**Crystals of space group P6_3mc, calculated band gaps**

Using GPAW with MS2, we computed the band gaps of 8 crystals of space group P6_3mc. The table gives the values. The structures used here had been relaxed beforehand with PBE+D3(BJ). Unlike the other columns, the mean atomic mass followed directly from the formula.

```
crystal  band gap (eV)  mean atomic mass (u)
ReTeS              0.0                115.29
GaTe               0.3                 98.66
GaS                1.7                 50.89
WAsBr              0.6                112.89
GaSe               1.3                 74.35
WSeS               0.9                 98.29
CdI2               2.5                122.07
ReSeS              0.0                 99.08
```

The band gap fell steadily along GaS 1.7 eV, GaSe 1.3 eV, GaTe 0.3 eV, a series in which one element was replaced by the next one down its group. The mean atomic mass did not follow the band gap in any clear way here.